# The maximum zone-centre phonon frequency without LO shift and volume per atom of crystals that contain strontium

The table lists the maximum zone-centre phonon frequency without LO shift and volume per atom of 12 crystals that contain strontium. All values were calculated with SevenNet-l3i5 in SevenNet. These calculations do not tell whether each crystal can be made. Some of them are only hypothetical.

```
crystal            structure  max. phonon at Γ, no LO shift (cm⁻¹)  volume per atom (Å³)
SrLaAlO4                I4mm                                   625                 12.93
SrCaSn2O6              I-42m                                   717                 13.37
Sr2HfTiO6               Amm2                                   740                 13.45
Sr2ZrRuO6               Pmna                                   824                 13.50
Sr3Fe2NiO6            P4/mmm                                   406                 14.28
Ba2SrHf3O9             P-3m1                                   790                 14.63
Sr2RuBiO6             P4/mmm                                   670                 14.68
BaSrNF                   R3m                                   390                 21.53
BaSrTi2S6             P4/mmm                                   418                 22.34
SrRuSe3     cubic perovskite                                   176                 25.58
Sr6SiGeO2               Imm2                                   272                 26.19
SrCd2As2               P-3m1                                   145                 26.61
```

Sr2ZrRuO6 has the highest maximum zone-centre phonon frequency without LO shift in the table, at 824 cm⁻¹. SrCd2As2 has the lowest, at 145 cm⁻¹. In most pairs of crystals, the one with the higher maximum zone-centre phonon frequency without LO shift has the smaller volume per atom. Ba2SrHf3O9 and SrLaAlO4 break the tendency. With 790 cm⁻¹, the maximum zone-centre phonon frequency without LO shift of Ba2SrHf3O9 is higher than the 625 cm⁻¹ of SrLaAlO4. Its volume per atom, 14.63 Å³, is larger than the 12.93 Å³ of SrLaAlO4.